## Band gap, ionisation energy and electron affinity of films that contain tellurium

We calculated the band gap, ionisation energy and electron affinity of 9 films that contain tellurium at the r2SCAN+D3(BJ) level with VASP. The values are listed in the table below. Prior to these calculations, the geometries were optimised with PBE.

```
crystal            crystal structure                    film  band gap (eV)  ionisation energy (eV)  electron affinity (eV)
Ag2Te(001)                    P2_1/c                   7.7 Å            0.7                   4.634                     3.9
Al2TeC(11-20)                    R3m                  11.0 Å            0.9                   4.733                     3.9
BiSb3Te5Se(010)                   Cm                   8.5 Å            1.0                   5.138                     4.1
AgInTe2(100)                 P-42_1m                  14.7 Å            1.1                   5.355                     4.2
Li2Te(110)              antifluorite                  11.5 Å            3.1                   5.380                     2.3
Bi2Sb2Te3Se3(010)                 Cm                   8.4 Å            1.3                   5.412                     4.1
CdHgTeSe(11-20)                    –  9 Å, Te at the surface            1.5                   5.627                     4.2
MgTe(10-10)                 wurtzite                   8.0 Å            3.0                   6.119                     3.1
TeO2(001)                 P2_12_12_1                  17.6 Å            3.3                   7.228                     3.9
```

Across the table, the band gap is largest for TeO2(001) (3.3 eV) and smallest for Ag2Te(001) (0.7 eV). There is a broad tendency for the band gap to increase with the ionisation energy: entries with a higher ionisation energy mostly show a larger band gap. A comparison of CdHgTeSe(11-20) and Li2Te(110) runs against this tendency. CdHgTeSe(11-20) has the higher ionisation energy of the two (5.627 eV against 5.380 eV), while its band gap (1.5 eV) is smaller than that of Li2Te(110) (3.1 eV). AgInTe2(100) (5.355 eV) and Li2Te(110) (5.380 eV) differ little in ionisation energy. Their band gaps, 1.1 eV and 3.1 eV, are however clearly distinct.